**Calculated formation energy, volume per atom and density for crystals of four elements**

We use the unnamed code with PBE to calculate the formation energy, volume per atom and density of 7 crystals of four elements. The table shows the results. We do not calculate the mean atomic mass. We take it from the formula of each crystal.

```
crystal,formation energy (eV/atom),volume per atom (Å³),mean atomic mass (u),density (g/cm³)
LuYAl2O6 (I-42m),-3.2063,10.2,41,6.7
Zr2HfSiO8 (Amm2),-3.0067,11.2,43,6.4
ScPb2BiO6 (Amm2),-1.5544,15.2,76,8.4
Ti6GaSiB (P-6),-0.5482,15.1,44,4.8
ScAlIn2N4 (P2/c),-0.4954,11.5,45,6.4
ZrHfTi2Si4 (Pmmm),-0.4912,16.3,60,6.1
YAlIn2N4 (Pmm2),-0.3846,12.5,50,6.7
```

Crystals with a higher mean atomic mass tend to have a larger volume per atom as well. The trend breaks for ScPb2BiO6 and ZrHfTi2Si4. Although the mean atomic mass of ScPb2BiO6 is higher (76 u, compared with 60 u for ZrHfTi2Si4), the volume per atom of ScPb2BiO6 is smaller (15.2 Å³, compared with 16.3 Å³). The volume per atom ranges from 10.2 Å³ for LuYAl2O6 up to 16.3 Å³ for ZrHfTi2Si4. The mean volume per atom is 11.4 Å³ for the 3 crystals that contain aluminium, compared with 14.4 Å³ for the rest of the table.